The table lists the effective electron mass, effective hole mass, band gap and mean nearest-neighbour distance of 10 crystals that contain caesium, calculated with PBEsol in GPAW 26.7.0.

```
crystal         structure  electron mass (mₑ)  hole mass (mₑ)  band gap (eV)  mean nearest-neighbour distance (Å)
Cs3Sn2PbBr9         P-3m1               0.117             0.1          0.543                               3.1231
CsRbBa2I6          Pmn2_1               0.965             1.0          3.571                               3.4737
CsTiTlBr6            P3m1               1.830             1.2          1.490                               2.7049
CsK3S6                 Cm               0.616             2.7          1.285                               2.5361
CsRbTlBiCl6         F-43m               0.261             0.2          1.643                               2.9722
Cs4Pb4Br11Cl           Pm               0.670             1.6          2.753                               3.0761
CsI             CsCl type               0.272             0.9          3.840                               3.9073
Cs2Ge2I3Br3            Cm               0.107             0.1          0.457                               2.9284
CsBaI3               Pnma               0.945             1.0          3.611                               3.4900
Cs4NaLiSb2Cl12     I4/mmm               0.224             0.3          1.016                               2.8158
```

Of the crystals listed, CsI has the largest mean nearest-neighbour distance, at 3.9073 Å, and CsK3S6 the smallest mean nearest-neighbour distance, at 2.5361 Å. As a tendency, crystals whose mean nearest-neighbour distance is larger also have a larger band gap. A counterexample is Cs3Sn2PbBr9, whose mean nearest-neighbour distance of 3.1231 Å is larger than the 2.7049 Å of CsTiTlBr6, while its band gap, 0.543 eV, is smaller than the 1.490 eV found for CsTiTlBr6. Nearly equal in mean nearest-neighbour distance (3.1231 Å and 3.0761 Å), Cs3Sn2PbBr9 and Cs4Pb4Br11Cl differ clearly in band gap (0.543 eV and 2.753 eV).